Calculated elastic constant C13, elastic constant C33 and shear modulus for crystals of space group P4/mmm

Below are the elastic constant C13, elastic constant C33 and shear modulus for 7 crystals of space group P4/mmm. All values were calculated with PBE using ABINIT.

| crystal | C13 (GPa) | C33 (GPa) | shear modulus (GPa) |
|---|---|---|---|
| Cs2IBr | 4.52 | 23.86 | 5.6 |
| K2IBr | 2.66 | 33.49 | 5.1 |
| Li2ClF | 27.04 | 80.48 | 26.3 |
| Li6BrClO2 | 32.20 | 86.93 | 36.9 |
| Ag2ClF | 39.86 | 88.42 | 6.0 |
| Ba2ZrHfO6 | 79.78 | 300.95 | 96.4 |
| Sr2ZrHfO6 | 72.74 | 321.21 | 93.7 |

A higher elastic constant C13 mostly goes with a higher shear modulus in this table. Compare Ag2ClF with Li2ClF. The elastic constant C13 of Ag2ClF is higher (39.86 GPa against 27.04 GPa), while its shear modulus is lower (6.0 GPa against 26.3 GPa). The 3 crystals that contain oxygen have a mean shear modulus of 75.7 GPa. For the others, the mean is 10.8 GPa.